Computed density of states near the Fermi level, minimum optical phonon frequency and volume per atom of crystals that contain platinum

Here you find 9 crystals that contain platinum. For each of them, the density of states near the Fermi level, minimum optical phonon frequency and volume per atom were calculated with PBEsol in the unnamed code, and the table shows the results.

```json
[
  {"crystal": "PtWGe2", "structure": "Heusler", "DOS within 0.2 eV of the Fermi level (states/eV per atom)": 0.27, "min. optical phonon at Γ (cm⁻¹)": 131, "volume per atom (Å³)": 14.90},
  {"crystal": "ScPt3", "structure": "Cu3Au type", "DOS within 0.2 eV of the Fermi level (states/eV per atom)": 0.67, "min. optical phonon at Γ (cm⁻¹)": 126, "volume per atom (Å³)": 15.44},
  {"crystal": "NbPt2", "structure": "I4/mmm", "DOS within 0.2 eV of the Fermi level (states/eV per atom)": 0.48, "min. optical phonon at Γ (cm⁻¹)": 112, "volume per atom (Å³)": 15.94},
  {"crystal": "CoPt2Rh", "structure": "C2/m", "DOS within 0.2 eV of the Fermi level (states/eV per atom)": 1.42, "min. optical phonon at Γ (cm⁻¹)": 110, "volume per atom (Å³)": 13.74},
  {"crystal": "AlPt3", "structure": "Cu3Au type", "DOS within 0.2 eV of the Fermi level (states/eV per atom)": 0.66, "min. optical phonon at Γ (cm⁻¹)": 103, "volume per atom (Å³)": 14.53},
  {"crystal": "CoPtSi2", "structure": "Pmc2_1", "DOS within 0.2 eV of the Fermi level (states/eV per atom)": 0.23, "min. optical phonon at Γ (cm⁻¹)": 93, "volume per atom (Å³)": 13.05},
  {"crystal": "SrPt6B2", "structure": "P6/mmm", "DOS within 0.2 eV of the Fermi level (states/eV per atom)": 0.27, "min. optical phonon at Γ (cm⁻¹)": 85, "volume per atom (Å³)": 16.46},
  {"crystal": "ZrAu7Pt", "structure": "Imm2", "DOS within 0.2 eV of the Fermi level (states/eV per atom)": 0.55, "min. optical phonon at Γ (cm⁻¹)": 63, "volume per atom (Å³)": 17.18},
  {"crystal": "Au3Pt2", "structure": "R-3m", "DOS within 0.2 eV of the Fermi level (states/eV per atom)": 0.45, "min. optical phonon at Γ (cm⁻¹)": 33, "volume per atom (Å³)": 16.13}
]
```

For these crystals, knowing the density of states near the Fermi level tells you little about the minimum optical phonon frequency. With 1.42 states/eV per atom, the density of states near the Fermi level of CoPt2Rh is the highest in this table. The density of states near the Fermi level of CoPtSi2, 0.23 states/eV per atom, is the lowest.